Calculated density and volume per atom of crystals of space group I4_1md

For 12 crystals of space group I4_1md, the density and volume per atom were computed at the PBE level with VASP. The results are collected in the table. The mean atomic mass given in the table is derived from the formula, not from the calculations.

```
crystal  density (g/cm³)  mean atomic mass (u)  volume per atom (Å³)
TiMoB2             6.641                    41                 10.34
NbVO4              5.162                    35                 11.14
MoO2               6.295                    43                 11.25
ZrTiO4             4.733                    34                 11.88
TiMoN              7.165                    53                 12.19
LuTaO4             8.841                    70                 13.14
LaPtSi             8.971                   121                 22.34
SmAlGe             6.018                    83                 22.99
NaLuSeS            5.556                    77                 23.09
LaPtGe             9.645                   136                 23.34
PrAlSn             5.984                    96                 26.51
As2TeS2            3.740                    68                 30.33
```

The volume per atom is mostly larger where the mean atomic mass is higher. This tendency is not followed by LaPtSi and As2TeS2. Although LaPtSi has the higher mean atomic mass (121 u against 68 u), its volume per atom is smaller (22.34 Å³ against 30.33 Å³). When the 4 crystals that contain oxygen are taken separately, their mean volume per atom is 11.85 Å³, against 21.39 Å³ for all others. Among the crystals listed, As2TeS2 has the largest volume per atom, at 30.33 Å³, and TiMoB2 the smallest, at 10.34 Å³.